The workflow computed minimum direct gap and effective hole mass for 6 crystals that contain aluminium. It used PW91 as the method and Quantum ESPRESSO 7.5 as the program. The results are collected in the following table. The structures used here come from a prior relaxation with PBE. Mean atomic masses are taken from the chemical formulas. They are not outputs of the calculations.

```
crystal       structure  minimum direct gap (eV)  hole mass (mₑ)  mean atomic mass (u)
LaScAl2O6         P-3m1                      3.9            1.76                 33.38
Al3As2P            Imm2                      1.6            0.27                 43.63
Lu2AlGaIn2N6         Pm                      1.5            0.67                 63.36
AlAgSeS              Cc                      1.4            0.49                 61.47
Al4BiSb3          P-4m2                      0.7            0.11                 85.27
Al2SbAs             R3m                      0.4            0.18                 62.66
```

As a rule, the minimum direct gap is larger in crystals whose effective hole mass is larger. Lu2AlGaIn2N6 and Al3As2P are an example of an exception. Although the effective hole mass of Lu2AlGaIn2N6 is larger, at 0.67 mₑ against 0.27 mₑ, its minimum direct gap is smaller, at 1.5 eV against 1.6 eV. The effective hole mass ranges from 0.11 mₑ for Al4BiSb3 to 1.76 mₑ for LaScAl2O6.